**Minimum direct gaps for a set of crystals of space group R3 that contain oxygen**

Using GPAW 26.7.0 at the revPBE level, we obtained the minimum direct gaps of 16 crystals of space group R3 that contain oxygen, as listed below. For the geometries, we relied on an earlier relaxation with PBE. The column of mean atomic masses follows from the composition alone and required no calculation.

| crystal | minimum direct gap (eV) | mean atomic mass (u) |
|---|---|---|
| Li7TaO6 | 4.679 | 23.3 |
| Li7BiO6 | 2.166 | 25.3 |
| Li2NbVO6 | 2.705 | 25.4 |
| Mg2TiGeO6 | 3.180 | 26.5 |
| Sc3GaO6 | 4.386 | 30.1 |
| NaLiNb2O6 | 4.038 | 31.2 |
| Li2TaPO6 | 3.931 | 32.2 |
| Li2TaVO6 | 2.514 | 34.2 |
| Li2TaNbO6 | 3.558 | 38.4 |
| Mg2WGeO6 | 2.008 | 40.1 |
| LaYCr2O6 | 1.567 | 42.8 |
| ScIn3O6 | 2.187 | 48.5 |
| GaIn3O6 | 1.321 | 51.0 |
| Cd2GeSnO6 | 0.655 | 51.2 |
| LaScAlBiO6 | 2.643 | 51.6 |
| NaLiBi2O6 | 1.439 | 54.4 |

Of all entries, Li7TaO6 has the largest minimum direct gap (4.679 eV) and Cd2GeSnO6 the smallest (0.655 eV). There is a clear tendency for the minimum direct gap to be smaller in crystals whose mean atomic mass is higher. Exceptions do occur. Li2TaNbO6 has a higher mean atomic mass than Li7BiO6 (38.4 u against 25.3 u), yet its minimum direct gap is larger (3.558 eV against 2.166 eV). Although their mean atomic masses are almost equal, 51.2 u for Cd2GeSnO6 and 51.6 u for LaScAlBiO6, the minimum direct gaps differ markedly: 0.655 eV against 2.643 eV.

Whether each of these crystals can actually be made is not established by such calculations. Some are known only on paper.